The following table contains calculated Poisson's ratio and Debye temperature for 12 crystals of two elements. All calculations used PW91 and were run in GPAW 26.7.0.

```
crystal    structure  Poisson's ratio  elastic Debye temperature (K)
BN          wurtzite             0.12                         1896.8
BAs      zinc blende             0.14                          673.5
GaN         wurtzite             0.27                          600.8
NaF        rock salt             0.23                          475.5
LuAl3     Cu3Au type             0.19                          405.0
InN         wurtzite             0.31                          377.4
GaAs     zinc blende             0.24                          323.0
Li3In          Fm-3m             0.26                          274.0
CdO      zinc blende             0.41                          223.0
CdSe        wurtzite             0.35                          180.2
CdTe        wurtzite             0.33                          157.8
HgO         wurtzite             0.45                          116.1
```

HgO shows the highest Poisson's ratio of all entries, 0.45. At the other end of the range lies BN, with 0.12. The Debye temperature and the Poisson's ratio are inversely correlated in this set: a higher Debye temperature is mostly accompanied by a lower Poisson's ratio. A comparison of GaN and LuAl3 runs against this tendency. GaN has the higher Debye temperature of the two (600.8 K against 405.0 K), while its Poisson's ratio (0.27) is higher than that of LuAl3 (0.19). Of the crystals listed, 3 contain cadmium. Their Poisson's ratio averages 0.36, whereas the remaining crystals average 0.25.